The table below lists the band gap and ionisation energy of 9 films with (11-20) faces, which we calculate with vdW-DF2 in SIESTA 5.4.2. We relax the crystal structures with PBE before these calculations.

| crystal | crystal structure | film | band gap (eV) | ionisation energy (eV) |
|---|---|---|---|---|
| KCaCO3F(11-20) | P-6m2 | 12.9 Å | 3.878 | 5.92 |
| Na3ICl2(11-20) | P-3m1 | 8.5 Å | 3.208 | 5.70 |
| LiNbO3(11-20) | R3c | 7.8 Å | 2.959 | 7.50 |
| Al5As3P2(11-20) | R3m | 4.0 Å | 2.299 | 5.82 |
| ZnGeSeC(11-20) | R3m | 3.5 Å | 1.572 | 5.31 |
| Ga2PN(11-20) | P3m1 | 5.3 Å | 0.880 | 5.62 |
| B2PN(11-20) | R3m | 8.7 Å | 0.679 | 5.23 |
| MgSnN2(11-20) | P3m1 | 6.9 Å | 0.479 | 5.37 |
| MnCdTe2(11-20) | R3m | 9.2 Å | 0.440 | 4.82 |

- At the top of the range for ionisation energy stands LiNbO3(11-20) with 7.50 eV. At the bottom stands MnCdTe2(11-20) with 4.82 eV.
- In most cases, a higher ionisation energy goes together with a larger band gap.
- Compare LiNbO3(11-20) with KCaCO3F(11-20): LiNbO3(11-20) has the higher ionisation energy, 7.50 eV against 5.92 eV, while its band gap of 2.959 eV is smaller than the 3.878 eV of KCaCO3F(11-20).
- KCaCO3F(11-20) and Al5As3P2(11-20) have nearly the same ionisation energy (5.92 eV and 5.82 eV), but clearly different band gaps (3.878 eV and 2.299 eV).